# Crystals of space group C222_1: calculated volume per atom and minimum direct gap

For 7 crystals of space group C222_1, the table gives the volume per atom and minimum direct gap as we calculate them with r2SCAN, using VASP. We take the mean atomic mass from the formula, not from the calculations.

| crystal | volume per atom (Å³) | minimum direct gap (eV) | mean atomic mass (u) |
|---|---|---|---|
| CsCuBr3 | 31.4 | 0.5 | 87 |
| AlIn2Sb3 | 33.2 | 0.7 | 104 |
| Na2HgSiO4 | 14.4 | 2.1 | 42 |
| Na2CdSiO4 | 14.1 | 3.1 | 31 |
| SnPbF4 | 17.5 | 3.6 | 67 |
| Na2ZnSiO4 | 12.6 | 4.0 | 25 |
| AlPO4 | 14.7 | 6.3 | 20 |

Crystals with a larger minimum direct gap mostly have a lower mean atomic mass. The tendency does not hold for AlIn2Sb3 and CsCuBr3. Although AlIn2Sb3 has the larger minimum direct gap of the two, 0.7 eV against 0.5 eV, its mean atomic mass of 104 u is higher than the 87 u of CsCuBr3.

The minimum direct gap ranges from 0.5 eV for CsCuBr3 to 6.3 eV for AlPO4. Averaged over the 4 crystals that contain oxygen, the minimum direct gap is 3.9 eV, against 1.6 eV for the remaining crystals. Down the group, the minimum direct gap drops step by step: Na2ZnSiO4 4.0 eV, Na2CdSiO4 3.1 eV, Na2HgSiO4 2.1 eV.